Listed below are the effective hole mass and density of 9 crystals of four elements. All values were calculated at the HSE06+D3 level, with VASP 6.6.1 used throughout.

| crystal | structure | hole mass (mₑ) | density (g/cm³) |
|---|---|---|---|
| In4Sb4Se3S | Cm | 0.871 | 5.052 |
| In4Sb4SeS3 | Cm | 0.933 | 4.839 |
| HC4IN | P-1 | 1.069 | 2.838 |
| TeH5C5N3 | P-1 | 1.860 | 2.218 |
| H4SeCN2 | P-42_1m | 2.230 | 1.854 |
| H4CSN2 | P-42_1m | 2.289 | 1.267 |
| H2C4NO | P2_1/c | 2.669 | 1.540 |
| H4CSN2 | P2_1/c | 2.867 | 1.329 |
| H2SeC4N | P2_1/c | 3.076 | 2.303 |

The density and the effective hole mass are found to change in opposite directions in most cases. A departure from this tendency is seen for H2SeC4N and H4CSN2 (P-42_1m). Although the density of H2SeC4N (2.303 g/cm³) is higher than that of H4CSN2 (P-42_1m) (1.267 g/cm³), its effective hole mass is larger, at 3.076 mₑ against 2.289 mₑ. Averaged over the 4 crystals that contain selenium, the density is 3.512 g/cm³. For the remaining crystals, the average is 1.838 g/cm³.